**A worked example: lattice parameter a, net spin moment per atom and density in crystals of the Cu3Au type**

We calculated the lattice parameter a, net spin moment per atom and density of 12 crystals of the Cu3Au type with LDA, running the calculations in GPAW. The table gathers the results. The mean atomic mass is listed for convenience. It is taken from the formula, not from the calculations.

```
crystal,mean atomic mass (u),a (Å),net moment per atom (μB),density (g/cm³)
MnPd3,94,3.8085,1.034,11.2
MnAl3,34,3.7766,0.451,4.2
AlFe3,49,3.5448,1.515,7.3
MnZn3,63,3.6523,0.419,8.6
GaNi3,61,3.4951,0.151,9.6
ScNi3,55,3.6045,0.000,7.8
FeCu3,62,3.5397,0.628,9.2
AlCo3,51,3.4684,0.357,8.1
Fe3Cu,58,3.4670,1.320,9.2
Mn3Ge,59,3.5588,1.154,8.7
FePd3,94,3.7881,1.035,11.5
Co3Pt,93,3.5716,1.311,13.6
```

A crystal with a higher mean atomic mass will, more often than not, also have a higher density. The trend breaks for MnZn3 and Fe3Cu: MnZn3 has a higher mean atomic mass (63 u, against 58 u for Fe3Cu), but the density of MnZn3 is lower, at 8.6 g/cm³ against 9.2 g/cm³. Although the atoms of MnZn3 are heavier, it is the less dense of the two. This is because its volume per atom is 12.180 Å³, compared with 10.418 Å³ for Fe3Cu.